Table: formation energy and density of states near the Fermi level of crystals of space group R3m

This table covers 8 crystals of space group R3m. It shows formation energy and density of states near the Fermi level. These were computed with PBEsol, using SIESTA. The mean atomic mass is not a calculated result. It follows from the formula.

```
crystal   mean atomic mass (u)  formation energy (eV/atom)  DOS within 0.2 eV of the Fermi level (states/eV per atom)
AlAuO2                   63.99                     -1.3511                                                        0.7
LaZnGaPt                117.27                     -0.7019                                                        0.6
Mg2Cu2CO                 33.95                     -0.1901                                                        0.2
Al5NiCu                  36.74                     -0.1431                                                        0.4
CuPtSeO                  88.40                     -0.1201                                                        0.7
Si6SnC                   37.40                      0.2749                                                        0.1
Ta4W3                   182.19                      0.3307                                                        0.9
TlAuP2                  115.82                      0.3548                                                        0.6
```

Sort the crystals by density of states near the Fermi level. The mean atomic mass then mostly rises along the list. So a higher density of states near the Fermi level tends to go with a higher mean atomic mass. AlAuO2 and LaZnGaPt are one exception. The density of states near the Fermi level of AlAuO2 is higher (0.7 states/eV per atom against 0.6 states/eV per atom). But its mean atomic mass is lower (63.99 u against 117.27 u). The density of states near the Fermi level ranges from 0.1 states/eV per atom for Si6SnC to 0.9 states/eV per atom for Ta4W3.